Computed formation energy and degree of spin polarisation near the Fermi level of selected crystals of space group P-4m2 that contain nickel

The table lists the formation energy and degree of spin polarisation near the Fermi level of 6 crystals of space group P-4m2 that contain nickel, as calculated at the LDA level with VASP. The column for the mean atomic mass is given by the formula and does not depend on the calculations.

| crystal | mean atomic mass (u) | formation energy (eV/atom) | degree of spin polarisation (%) |
|---|---|---|---|
| MnCoNi3Pd3 | 76.2 | 0.063 | 57.3 |
| FeCoNi3Pt3 | 109.5 | -0.065 | 56.1 |
| Co3Ni3Pt2 | 92.9 | -0.045 | 49.4 |
| CoNi3PdPt3 | 115.8 | -0.032 | 36.7 |
| FeNi3Pt4 | 126.5 | -0.081 | 25.2 |
| Fe2Co3Ni3 | 58.1 | -0.022 | 22.2 |

The extremes of the degree of spin polarisation near the Fermi level are given by MnCoNi3Pd3 with 57.3 % at the upper end and by Fe2Co3Ni3 with 22.2 % at the lower end. For the crystals listed, the degree of spin polarisation near the Fermi level does not follow the formation energy in any evident way. The 3 crystals that contain iron have a mean degree of spin polarisation near the Fermi level of 34.5 %, while the mean for the others is 47.8 %.